**The maximum shift of a host atom and outward shift of the neighbours of point defects in crystals that contain bromine**

For 10 point defects in crystals that contain bromine we compute the maximum shift of a host atom and outward shift of the neighbours with PBE+D3(BJ), using the unnamed code, and collect the results in the table below.

| crystal | crystal structure | defect | max. shift of a host atom (Å) | mean outward shift of neighbours (Å) |
|---|---|---|---|---|
| BeBr2 | Ibam | Br vacancy, cell of 29 atoms | 0.3 | 0.01 |
| BiSb2I2Br | Pmn2_1 | Bi-on-Br antisite, cell of 36 atoms | 0.6 | −0.13 |
| VBrCl | Cm | Br vacancy, cell of 35 atoms | 0.2 | −0.07 |
| VBiP2Br2 | Pm | P vacancy (next to 2 V), cell of 23 atoms | 1.1 | 0.63 |
| CdBr2 | R-3m | Cd vacancy, cell of 35 atoms | 0.1 | 0.01 |
| Bi2I5Br | Cm | Br-on-I antisite (site 1 of 3), cell of 24 atoms | 0.1 | −0.02 |
| Sb4As3Br3 | C2/m | As vacancy (6-fold site), cell of 39 atoms | 0.4 | −0.24 |
| LiBiBr2Cl2 | Cmmm | Li vacancy, cell of 23 atoms | 0.2 | 0.10 |
| TiBr3 | R-3 | Ti-on-Br antisite, cell of 32 atoms | 0.4 | −0.13 |
| Nb2Br5Cl3 | Cm | Nb vacancy, cell of 29 atoms | 0.9 | 0.21 |

We find no clear connection between the maximum shift of a host atom and the outward shift of the neighbours of these crystals.